**Crystals that contain tellurium: volume per atom, effective hole mass and effective electron mass**

The values of volume per atom, effective hole mass and effective electron mass shown here for 9 crystals that contain tellurium were obtained from calculations with r2SCAN, run in VASP.

| crystal | volume per atom (Å³) | hole mass (mₑ) | electron mass (mₑ) |
|---|---|---|---|
| MgZnCd2Te4 (P3m1) | 33.215 | 0.303 | 0.133 |
| Cd4TeSe2S (P1) | 29.492 | 0.294 | 0.106 |
| Sc2TeS2 (Immm) | 25.250 | 0.292 | 0.713 |
| Cd4Te2SeS (Cm) | 31.018 | 0.287 | 0.103 |
| Cd8Te3Se4S (P3m1) | 30.717 | 0.270 | 0.098 |
| Zn5Te4Se (Imm2) | 27.317 | 0.253 | 0.117 |
| AlGaAg2Te4 (Pc) | 30.673 | 0.235 | 0.115 |
| In2Ag2Te3S (C2) | 31.398 | 0.185 | 0.075 |
| Zn2CdHg2Te5 (Imm2) | 32.501 | 0.142 | 0.053 |

The effective hole mass ranges from 0.142 mₑ for Zn2CdHg2Te5 to 0.303 mₑ for MgZnCd2Te4. On the whole, effective hole mass and effective electron mass rise together in this table: where the effective hole mass is larger, the effective electron mass is mostly larger too. The tendency does not hold for Cd4TeSe2S and Zn5Te4Se. Although the effective hole mass of Cd4TeSe2S is larger (0.294 mₑ compared with 0.253 mₑ), its effective electron mass of 0.106 mₑ is smaller than the 0.117 mₑ of Zn5Te4Se. For Cd4TeSe2S and Sc2TeS2, the effective hole mass is nearly equal (0.294 mₑ against 0.292 mₑ), whereas the effective electron mass differs markedly (0.106 mₑ against 0.713 mₑ).